Calculated Debye temperature and volume per atom of crystals of space group P6_3mc

The following table gives the calculated Debye temperature and volume per atom for each of 9 crystals of space group P6_3mc. All values were obtained with PET-OMat-S in UPET 0.3.1.

<table>
<tr><th>crystal</th><th>elastic Debye temperature (K)</th><th>volume per atom (Å³)</th></tr>
<tr><td>Cs6ZnSe4</td><td>127</td><td>42.5</td></tr>
<tr><td>CdS</td><td>223</td><td>26.2</td></tr>
<tr><td>ZnHgS2</td><td>230</td><td>23.4</td></tr>
<tr><td>AlGaInP3</td><td>383</td><td>22.7</td></tr>
<tr><td>Li2SeS</td><td>298</td><td>17.9</td></tr>
<tr><td>Ga4SbN3</td><td>276</td><td>15.6</td></tr>
<tr><td>ZrSiC2</td><td>487</td><td>13.6</td></tr>
<tr><td>TiRuWC</td><td>437</td><td>12.9</td></tr>
<tr><td>Ti2AlMoC2</td><td>688</td><td>12.5</td></tr>
</table>

Of the crystals in the table, Ti2AlMoC2 has the highest Debye temperature, at 688 K, and Cs6ZnSe4 the lowest, at 127 K. On the whole, crystals with a higher Debye temperature have a smaller volume per atom. The tendency does not hold in every case. Compare AlGaInP3 and Ga4SbN3: the former has the higher Debye temperature (383 K against 276 K), but its volume per atom is larger (22.7 Å³ against 15.6 Å³). For the 3 crystals that contain carbon, the mean Debye temperature amounts to 537 K, compared with 256 K for the remainder of the table.